Substitution energy, change in volume per atom and distance to the site's neighbours of point defects in crystals that contain bismuth

PBEsol calculations in the unnamed code supplied the substitution energy, change in volume per atom and distance to the site's neighbours of the 14 point defects in crystals that contain bismuth in the following table.

| crystal | crystal structure | defect | substitution energy (eV) | change in volume (%) | mean distance to neighbours (Å) |
|---|---|---|---|---|---|
| ScFeBi2O6 | R3 | Mn-doped, cell of 40 atoms | -0.96 | -0.2 | 2.0301 |
| Bi2SeO2 | I4/mmm | In-doped, cell of 25 atoms | 0.02 | -1.2 | 2.2508 |
| TiBi2O5 | Cmc2_1 | P-doped, cell of 32 atoms | 5.54 | 3.7 | 2.3319 |
| Hf4BiAsP2 | P-6m2 | Ti-doped, cell of 32 atoms | 0.10 | -0.7 | 2.4537 |
| BiVO4 | I4_1/a | As-doped, cell of 24 atoms | 1.35 | 0.1 | 2.4895 |
| Pt2Bi3Sb | R-3 | Al-doped, cell of 24 atoms | 0.61 | -0.9 | 2.6835 |
| GaInBiAs | R3m | Pb-doped, cell of 28 atoms | 0.87 | 1.6 | 2.8630 |
| Ag3BiTe4 | C2/m | Sb-doped, cell of 24 atoms | 0.46 | -0.5 | 2.9587 |
| Li3Bi | Fm-3m | Cd-doped, cell of 32 atoms | 1.39 | 2.8 | 2.9820 |
| In2SnBi2 | C2/m | Mg-doped, cell of 30 atoms | -0.15 | -0.4 | 3.0475 |
| Pb2Bi2Te5 | Cm | Sn-doped, cell of 36 atoms | 0.09 | -1.0 | 3.1089 |
| Bi | R-3m | Sb-doped, cell of 32 atoms | 0.03 | -0.4 | 3.2283 |
| LaBi2 | Cmce | Y-doped, cell of 24 atoms | 0.44 | -1.0 | 3.3527 |
| Th2Sn3Bi3 | R-3m | Sb-doped, cell of 32 atoms | -0.02 | 0.1 | 3.3952 |

The substitution energy and the distance to the site's neighbours show no evident connection here.